We report the bulk modulus, mean nearest-neighbour distance and lattice parameter c of 8 crystals of space group Amm2 that contain antimony. Every value results from a calculation with LDA in CP2K 2026.2.

```
crystal	bulk modulus (GPa)	mean nearest-neighbour distance (Å)	c (Å)
AlGaIn2Sb3As	53	2.5982	12.34
Ca2InSb	45	3.0522	11.47
Al4SbAs3	69	2.4641	11.47
Ca2CdSb	44	3.0522	11.44
Ca2SnSb	44	3.0617	11.51
GaIn3SbAs3	56	2.5851	12.12
Al2In2Sb3As	54	2.6058	12.33
Ca2AlSb	45	2.9475	11.27
```

The 4 crystals that contain calcium have a mean bulk modulus of 44 GPa, and the remaining ones a mean bulk modulus of 58 GPa. A higher bulk modulus mostly goes with a smaller mean nearest-neighbour distance in this set. Al2In2Sb3As and AlGaIn2Sb3As illustrate a departure: the bulk modulus is 54 GPa for Al2In2Sb3As and 53 GPa for AlGaIn2Sb3As, but the mean nearest-neighbour distance of Al2In2Sb3As (2.6058 Å) is larger than that of AlGaIn2Sb3As (2.5982 Å).